We calculated the mean nearest-neighbour distance and surface energy of 12 films that contain titanium with MACE-MPA-0 as implemented in MACE 0.3.16, and the values are collected in the table.

```
crystal         crystal structure    film  mean nearest-neighbour distance (Å)  surface energy (J/m²)
TiN(110)                rock salt   7.4 Å                                 2.05                    2.6
TiNiSi(100)                P4/nmm   5.4 Å                                 2.38                    2.3
TiSiO4(010)                  Cmmm   6.4 Å                                 1.79                    0.6
TiMoN(100)                  I-4m2   8.5 Å                                 2.04                    2.0
TiVSi4(001)                  P2/c   5.8 Å                                 2.43                    1.9
TiSiGe(110)                  F222   8.4 Å                                 2.55                    1.9
TiAlAg2(110)               P4/mmm   8.4 Å                                 2.75                    1.1
TiWN2(11-20)                P-6m2   8.5 Å                                 2.05                    2.0
TiRuO4(100)               P-42_1m   9.3 Å                                 1.90                    0.9
Zr2TiN3(10-10)              P-3m1   8.2 Å                                 2.11                    2.4
ZrTiC2(010)                  Pmmn   9.1 Å                                 2.20                    2.0
TiSi2(010)                   Immm  15.4 Å                                 2.59                    1.9
```

The highest surface energy in the set belonged to TiN(110), at 2.6 J/m², while TiSiO4(010) had the lowest surface energy, at 0.6 J/m². The data gave no indication that the mean nearest-neighbour distance and the surface energy were related. Averaged over the 4 crystals that contain nitrogen, the surface energy was 2.2 J/m², whereas the average over the rest was 1.6 J/m².